The band gap, electron affinity and ionisation energy of 14 sheets that contain sulfur were calculated with r2SCAN+rVV10 in VASP 6.6.1, and the results are collected in the following table. The crystal structures used here had been relaxed beforehand with another method, PBE+D3(BJ).

```
crystal                   form  band gap (eV)  electron affinity (eV)  ionisation energy (eV)
HfSn2S6               2 layers           1.29                   5.858                     7.1
HfTiSe2S2         single layer           0.20                   5.495                     5.7
Pt2Se3S           single layer           0.36                   4.663                     5.0
TiSn2S6           single layer           0.88                   5.830                     6.7
SiSn3S8               2 layers           1.50                   5.357                     6.9
SnS2       parallel, S over Sn           1.64                   5.409                     7.1
ZrHfS4                2 layers           1.35                   5.323                     6.7
ZrHf4S10              2 layers           1.41                   5.259                     6.7
Mo2Se3S               2 layers           1.11                   3.953                     5.1
PtS2                  3 layers           0.69                   4.949                     5.6
Hf2SnS6               2 layers           1.33                   5.531                     6.9
HfSeS                 3 layers           0.89                   5.135                     6.0
InS         parallel, S over S           1.98                   4.502                     6.5
As2S3             single layer           2.27                   3.764                     6.0
```

There is a general tendency for the electron affinity to be larger in crystals whose ionisation energy is higher, even if not every pair follows it. A case that runs against it is ZrHf4S10, whose ionisation energy of 6.7 eV exceeds the 5.7 eV of HfTiSe2S2, while its electron affinity of 5.259 eV is smaller than the value for HfTiSe2S2, 5.495 eV. The same kind of reversal occurs for SnS2 relative to TiSn2S6. Here SnS2 is the crystal with the higher ionisation energy, 7.1 eV as opposed to 6.7 eV, while its electron affinity turns out to be smaller than that of TiSn2S6 (5.409 eV against 5.830 eV). Of all the crystals in the table, HfSn2S6 has the largest electron affinity, 5.858 eV, and As2S3 the smallest, 3.764 eV. Averaging the electron affinity over the 5 crystals that contain tin gives 5.597 eV, compared with 4.783 eV for the rest.